### Reading a table of crystals of two elements: densities

The densities of 9 crystals of two elements appear in the table that follows. They come from calculations with PBE, carried out in the unnamed code. The mean atomic mass column is obtained from the formula alone, not from the computed results.

| crystal | structure | mean atomic mass (u) | density (g/cm³) |
|---|---|---|---|
| BeTl2 | Pn-3m | 139.3 | 8.2 |
| GaSb3 | Cmmm | 108.8 | 6.7 |
| WC | P6_3/mmc | 97.9 | 15.4 |
| Cu3Re | Cu3Au type | 94.2 | 12.2 |
| MoSe2 | fluorite | 84.6 | 6.8 |
| ZrC | rock salt | 51.6 | 6.6 |
| KCr | CsCl type | 45.5 | 2.0 |
| Si2Se | Pn-3m | 45.0 | 2.5 |
| BN | Fddd | 12.4 | 2.7 |

The mean atomic mass and the density broadly rise together: the crystals with a higher mean atomic mass are, for the most part, those with a higher density. Compare BeTl2 with WC: BeTl2 has the higher mean atomic mass, 139.3 u as against 97.9 u, and yet its density (8.2 g/cm³) is lower than that of WC (15.4 g/cm³). Although the atoms of BeTl2 are heavier, it is the less dense of the two because they take up more room: 28.35 Å³ per atom against 10.57 Å³ for WC. Since density is the mean atomic mass divided by the volume per atom, this accounts for the difference entirely. No crystal in the table exceeds the density of WC, which is 15.4 g/cm³, and none falls below that of KCr, which is 2.0 g/cm³.